### Data for crystals that contain titanium: density and volume per atom

This table contains calculated density and volume per atom for 8 crystals that contain titanium. Method: PBE. Code: GPAW 26.7.0.

| crystal | density (g/cm³) | volume per atom (Å³) |
|---|---|---|
| TiTaNbIr9 (P4mm) | 19.1 | 14.9 |
| TiTaNbN3 (C2/c) | 9.7 | 10.4 |
| Hf2TiMoSi2 (P2_1/m) | 9.1 | 17.0 |
| Ti6V3WSi6 (P312) | 5.6 | 14.7 |
| HfTi3C4 (P-43m) | 5.5 | 13.9 |
| TiGeO4 (Pnc2) | 5.1 | 10.0 |
| Zr3TiO8 (C222) | 4.5 | 13.8 |
| TiSi5N8 (R-3m) | 4.0 | 8.9 |

Extremes of volume per atom: maximum 17.0 Å³ (Hf2TiMoSi2), minimum 8.9 Å³ (TiSi5N8). Crystals with a higher density tend to have a larger volume per atom. Counter to this, TiTaNbN3 combines a higher density than Ti6V3WSi6 (9.7 g/cm³ against 5.6 g/cm³) with a smaller volume per atom (10.4 Å³ against 14.7 Å³). The density of a crystal is the mean atomic mass over the volume per atom. For mass in u and volume in Å³, the factor 1.6605 converts the quotient to g/cm³.